## Crystals of space group Fm-3m: volume per atom and linear thermal expansion coefficient at 300 K

The table below lists the volume per atom and linear thermal expansion coefficient at 300 K of 14 crystals of space group Fm-3m, calculated with PBEsol in VASP. The mean atomic mass is determined by the formula and does not depend on the calculations.

```
crystal    mean atomic mass (u)  volume per atom (Å³)  linear thermal expansion at 300 K (×10⁻⁶/K)
Na3Sb                     47.68                  25.8                                         44.3
NaLi3                     10.95                  24.2                                         44.3
Cs2NaYF6                  49.17                  18.2                                         30.9
Cs2NaScF6                 44.78                  17.0                                         30.5
RbKMg2F6                  28.72                  13.0                                         18.9
LaMg3                     52.96                  25.6                                         17.7
K2MgZnF6                  28.19                  13.0                                         17.4
LiScAl6                   26.72                  16.6                                         14.8
ZnPt6Sn                  169.32                  15.3                                         10.3
Sc6InSnB2                 52.49                  19.7                                          9.1
La6AlInN2                100.33                  25.7                                          7.8
Ta3Au                    184.95                  17.4                                          7.3
CrMo3                     84.96                  14.4                                          5.5
CrW3                     150.88                  14.7                                          5.0
```

The 4 crystals that contain sodium have a mean linear thermal expansion coefficient at 300 K of 37.5 ×10⁻⁶/K, compared with 11.4 ×10⁻⁶/K for the others. As the mean atomic mass becomes higher, the linear thermal expansion coefficient at 300 K mostly becomes smaller, with some exceptions. The trend does not hold everywhere. Compare Cs2NaYF6 and LiScAl6, with a mean atomic mass of 49.17 u and 26.72 u respectively. Although Cs2NaYF6 has the higher mean atomic mass, its linear thermal expansion coefficient at 300 K of 30.9 ×10⁻⁶/K is larger than the 14.8 ×10⁻⁶/K found for LiScAl6.